Crystals of two elements: density of states near the Fermi level, mean nearest-neighbour distance and Fermi velocity

The table below lists the density of states near the Fermi level, mean nearest-neighbour distance and Fermi velocity of 10 crystals of two elements, calculated with PBE in VASP 6.6.1.

| crystal | structure | DOS within 0.2 eV of the Fermi level (states/eV per atom) | mean nearest-neighbour distance (Å) | mean Fermi velocity (×10⁵ m/s) |
|---|---|---|---|---|
| AlAu2 | I4/mmm | 0.239 | 2.7551 | 11.6 |
| Cu2Sn | I4/mmm | 0.272 | 2.6480 | 11.0 |
| LuAu | CsCl type | 0.490 | 3.0622 | 7.2 |
| CuMo | P4/mmm | 0.718 | 2.5922 | 5.6 |
| Al3Co | R-3m | 0.501 | 2.5432 | 5.2 |
| MnIr | P4/mmm | 0.996 | 2.6324 | 4.9 |
| AlW3 | P2/m | 0.645 | 2.7000 | 4.0 |
| MoC | zinc blende | 0.632 | 2.0291 | 3.7 |
| TiAu3 | I4/mmm | 0.755 | 2.8623 | 3.5 |
| PtIr | CsCl type | 1.574 | 2.7138 | 3.4 |

In this table, the Fermi velocity and the mean nearest-neighbour distance are not related in any clear way. LuAu has the largest mean nearest-neighbour distance in the table, 3.0622 Å, and MoC the smallest, 2.0291 Å.